This table holds static permittivity, minimum direct gap, mean nearest-neighbour distance and density for 12 crystals that contain indium. The calculations used r2SCAN+D3(BJ) as implemented in the unnamed code.

| crystal | structure | static relative permittivity | minimum direct gap (eV) | mean nearest-neighbour distance (Å) | density (g/cm³) |
|---|---|---|---|---|---|
| Ga2InP3 | I-4m2 | 11.82 | 1.7 | 2.391 | 4.43 |
| InAlN2 | P3m1 | 9.96 | 1.4 | 1.945 | 5.51 |
| AlGa4InP6 | R3 | 11.04 | 1.7 | 2.366 | 4.02 |
| Sc2GaInO6 | R3 | 15.95 | 4.1 | 2.016 | 5.43 |
| InAlN2 | P-4m2 | 9.99 | 1.6 | 1.969 | 5.56 |
| Sc2InN3 | P-3m1 | 39.33 | 2.5 | 2.252 | 5.86 |
| InPSe2S2 | C2 | 9.24 | 2.5 | 2.179 | 3.92 |
| In2O3 | R-3c | 11.88 | 1.9 | 2.124 | 7.29 |
| Al3Ga2InN6 | P31m | 9.24 | 2.7 | 1.916 | 5.09 |
| ScInN2 | Pmn2_1 | 11.60 | 2.0 | 2.106 | 5.25 |
| YScInN3 | P3m1 | 40.62 | 2.4 | 2.311 | 6.32 |
| TaNbIn2O8 | P2 | 18.05 | 4.1 | 1.955 | 7.28 |

In most cases, the crystal with the higher static permittivity also has the higher density. Ga2InP3 is an exception. Its static permittivity is higher than that of InAlN2 (P3m1) (11.82 against 9.96), but its density is lower (4.43 g/cm³ against 5.51 g/cm³). Ga2InP3 and In2O3 have nearly the same static permittivity (11.82 and 11.88). Their density differs clearly: 4.43 g/cm³ against 7.29 g/cm³. Of the crystals, 4 contain scandium. Their mean static permittivity is 26.88, against 11.40 for the others.

Some of these crystals exist only on paper. The calculations do not show whether they can all be made.